**Minimum direct gaps of crystals that contain oxygen: calculated values**

The table lists the minimum direct gaps of 15 crystals that contain oxygen, which I calculated with r2SCAN in VASP 6.6.1. I used structures that had been relaxed beforehand with PBEsol. I list the mean atomic mass for reference. It comes from the formula, not from the calculations.

```json
[
  {"crystal": "BaHgO2", "structure": "P3_121", "mean atomic mass (u)": 92.48, "minimum direct gap (eV)": 2.93},
  {"crystal": "Zr3GeO8", "structure": "I-42m", "mean atomic mass (u)": 39.52, "minimum direct gap (eV)": 4.80},
  {"crystal": "ZrSiGe2O8", "structure": "C2/m", "mean atomic mass (u)": 32.71, "minimum direct gap (eV)": 2.92},
  {"crystal": "TiWO5", "structure": "Pmn2_1", "mean atomic mass (u)": 44.53, "minimum direct gap (eV)": 1.62},
  {"crystal": "MgZn2HgO4", "structure": "Pm", "mean atomic mass (u)": 52.46, "minimum direct gap (eV)": 0.35},
  {"crystal": "Ba3SeO2", "structure": "I4/mmm", "mean atomic mass (u)": 87.16, "minimum direct gap (eV)": 2.11},
  {"crystal": "TiO2", "structure": "P4_2/nmc", "mean atomic mass (u)": 26.62, "minimum direct gap (eV)": 2.87},
  {"crystal": "BaSrO2", "structure": "P4/mmm", "mean atomic mass (u)": 64.24, "minimum direct gap (eV)": 2.54},
  {"crystal": "Li2WPbO6", "structure": "P4/m", "mean atomic mass (u)": 50.09, "minimum direct gap (eV)": 0.52},
  {"crystal": "TaNbSb2O10", "structure": "Pm", "mean atomic mass (u)": 48.38, "minimum direct gap (eV)": 2.22},
  {"crystal": "ZrO2", "structure": "P4_2/mnm", "mean atomic mass (u)": 41.07, "minimum direct gap (eV)": 4.15},
  {"crystal": "TiO2", "structure": "I4_1/amd", "mean atomic mass (u)": 26.62, "minimum direct gap (eV)": 2.90},
  {"crystal": "NaLaTi2O6", "structure": "I-42m", "mean atomic mass (u)": 35.36, "minimum direct gap (eV)": 2.52},
  {"crystal": "ScZr2CuO6", "structure": "I-42m", "mean atomic mass (u)": 38.69, "minimum direct gap (eV)": 1.41},
  {"crystal": "RbLiTa2O6", "structure": "R32", "mean atomic mass (u)": 55.03, "minimum direct gap (eV)": 2.82}
]
```

In this table I see no clear relation between the mean atomic mass and the minimum direct gap. For the 4 crystals that contain zirconium, the minimum direct gap averages 3.32 eV, while the others average 2.13 eV. The minimum direct gap ranges from 0.35 eV for MgZn2HgO4 to 4.80 eV for Zr3GeO8. I cannot tell from calculations of this kind whether all of these crystals can be made, and some exist only on paper.